# Effective hole mass and volume per atom in crystals that contain lead

I ran PBE calculations in VASP 6.6.1 on 6 crystals that contain lead to get their effective hole mass and volume per atom. The table gives the results. The mean atomic mass is determined by the formula and is not a computed result.

```
crystal	structure	mean atomic mass (u)	hole mass (mₑ)	volume per atom (Å³)
Ba3Nb2PbO9	P6_3/mmc	63.3	1.03	17.20
Cd3PbSeS3	P3m1	89.9	0.44	29.36
Mg3Pb3Se4S2	P4mm	89.5	0.35	25.20
WSi2PbO8	Pm	47.9	0.82	11.73
PbSe	P6_3/mmc	143.1	0.26	36.79
KPbCO3F	P-6m2	46.5	0.72	17.42
```

On the whole, the volume per atom is smaller where the effective hole mass is larger. Ba3Nb2PbO9 does not fit this: its effective hole mass is larger than that of WSi2PbO8 (1.03 mₑ against 0.82 mₑ), yet its volume per atom is larger (17.20 Å³ against 11.73 Å³). The effective hole mass ranges from 0.26 mₑ for PbSe to 1.03 mₑ for Ba3Nb2PbO9. For the 3 entries that contain selenium, the mean effective hole mass comes to 0.35 mₑ, compared with 0.86 mₑ for all others.

Measured volumes are usually slightly smaller than those from PBE, so the densities given here are likely slightly too low.